### Computed volume per atom and band gap of selected crystals of space group Pmn2_1 that contain sulfur

Below are the volume per atom and band gap of 7 crystals of space group Pmn2_1 that contain sulfur. They were calculated, not measured. The method was PBEsol, and the program was VASP 6.6.1.

| crystal | volume per atom (Å³) | band gap (eV) |
|---|---|---|
| Mn2S3O | 15.244 | 0.00 |
| ZnHgS2 | 22.117 | 0.46 |
| InCd2AgS4 | 24.343 | 0.70 |
| GaCd2AgS4 | 22.845 | 1.02 |
| AlCd2AgS4 | 22.709 | 1.40 |
| Mg2TeS | 27.272 | 1.72 |
| Mg3Zn3Se4S2 | 23.041 | 1.96 |

The table shows a tendency. A larger band gap usually comes with a larger volume per atom. AlCd2AgS4 and InCd2AgS4 go against this tendency. AlCd2AgS4 has the larger band gap, 1.40 eV against 0.70 eV. Yet its volume per atom is smaller, 22.709 Å³ against 24.343 Å³.